Band gap and volume per atom for a set of crystals that contain nitrogen

Calculated with vdW-DF in SIESTA 5.4.2, the band gap and volume per atom of 15 crystals that contain nitrogen are collected in the table below. The mean atomic mass is not a calculated result. It follows directly from the formula.

| crystal | band gap (eV) | volume per atom (Å³) | mean atomic mass (u) |
|---|---|---|---|
| AlB3N4 (P-43m) | 4.0 | 7.244 | 14 |
| AlBN2 (P3m1) | 4.6 | 8.536 | 16 |
| Si3N4 (I-43d) | 4.1 | 9.990 | 20 |
| NbVN2 (Pmm2) | 0.0 | 10.189 | 43 |
| NbVN2 (P-6m2) | 0.0 | 10.192 | 43 |
| NbVN2 (Imm2) | 0.0 | 10.216 | 43 |
| NbCrCN (R3m) | 0.0 | 10.460 | 43 |
| ScBN2 (Pmma) | 0.6 | 10.612 | 21 |
| TaN (WC type) | 0.0 | 11.204 | 97 |
| Nb4CN3 (Cmmm) | 0.0 | 11.363 | 53 |
| AlBN2 (Amm2) | 3.0 | 11.529 | 16 |
| AlBN2 (P-3m1) | 2.1 | 12.915 | 16 |
| Zr2CN4 (P-3m1) | 2.0 | 13.105 | 36 |
| B2PN (P-6m2) | 0.7 | 13.787 | 17 |
| CsKBrNO8 (I-4m2) | 0.0 | 17.717 | 33 |

Band gap and mean atomic mass tend to move in opposite directions here, with some exceptions. One exception: Si3N4 has the larger band gap (4.1 eV against 2.1 eV for AlBN2 (P-3m1)), yet its mean atomic mass (20 u) is higher than that of AlBN2 (P-3m1) (16 u). Another departure from the trend involves AlBN2 (P3m1) and AlB3N4. Although the band gap of AlBN2 (P3m1) is larger (4.6 eV versus 4.0 eV), its mean atomic mass of 16 u is higher than the value of 14 u for AlB3N4. For the 4 entries that contain aluminium, the mean band gap comes to 3.4 eV. For the rest it is 0.7 eV.